Young's modulus, Poisson's ratio and elastic constant C11 of crystals of space group I-42m

The following table collects Young's modulus, Poisson's ratio and elastic constant C11 for 13 crystals of space group I-42m. These are calculated values, obtained with PET-MAD-S 1.6 using UPET.

```json
[
  {"crystal": "ZrZnCu2Se4", "Young's modulus (GPa)": 36.4, "Poisson's ratio": 0.407, "C11 (GPa)": 75.72},
  {"crystal": "HfZnCu2Se4", "Young's modulus (GPa)": 41.5, "Poisson's ratio": 0.395, "C11 (GPa)": 77.66},
  {"crystal": "NaCu2SbS4", "Young's modulus (GPa)": 45.9, "Poisson's ratio": 0.363, "C11 (GPa)": 75.18},
  {"crystal": "TiZnCu2Se4", "Young's modulus (GPa)": 50.0, "Poisson's ratio": 0.377, "C11 (GPa)": 82.53},
  {"crystal": "Mg2GaAgS4", "Young's modulus (GPa)": 54.8, "Poisson's ratio": 0.349, "C11 (GPa)": 78.49},
  {"crystal": "LiMg2GaS4", "Young's modulus (GPa)": 55.1, "Poisson's ratio": 0.319, "C11 (GPa)": 66.79},
  {"crystal": "Cu2AgPSe4", "Young's modulus (GPa)": 56.4, "Poisson's ratio": 0.345, "C11 (GPa)": 83.44},
  {"crystal": "AlGaIn2Sb4", "Young's modulus (GPa)": 59.4, "Poisson's ratio": 0.280, "C11 (GPa)": 65.71},
  {"crystal": "Zn2AlAgSe4", "Young's modulus (GPa)": 60.5, "Poisson's ratio": 0.326, "C11 (GPa)": 77.58},
  {"crystal": "Zn4Te3Se", "Young's modulus (GPa)": 64.2, "Poisson's ratio": 0.284, "C11 (GPa)": 71.14},
  {"crystal": "Be2GaCuS4", "Young's modulus (GPa)": 121.6, "Poisson's ratio": 0.272, "C11 (GPa)": 129.20},
  {"crystal": "Si7Ge", "Young's modulus (GPa)": 133.8, "Poisson's ratio": 0.237, "C11 (GPa)": 137.55},
  {"crystal": "Si7C", "Young's modulus (GPa)": 176.9, "Poisson's ratio": 0.225, "C11 (GPa)": 178.30}
]
```

Among the crystals in the table, ZrZnCu2Se4 has the highest Poisson's ratio (0.407), and Si7C has the lowest Poisson's ratio (0.225). If we compare the Young's modulus with the Poisson's ratio, we see a general tendency for a higher Young's modulus to come with a lower Poisson's ratio. An exception is TiZnCu2Se4. Its Young's modulus (50.0 GPa) is higher than that of NaCu2SbS4 (45.9 GPa), while its Poisson's ratio (0.377) is higher than that of NaCu2SbS4 (0.363). The 6 crystals that contain copper have a mean Poisson's ratio of 0.360, while the others average 0.289. Consider TiZnCu2Se4 0.377, ZrZnCu2Se4 0.407, HfZnCu2Se4 0.395. One element is replaced by the next one down the same group, yet the Poisson's ratio shows no steady trend along the way.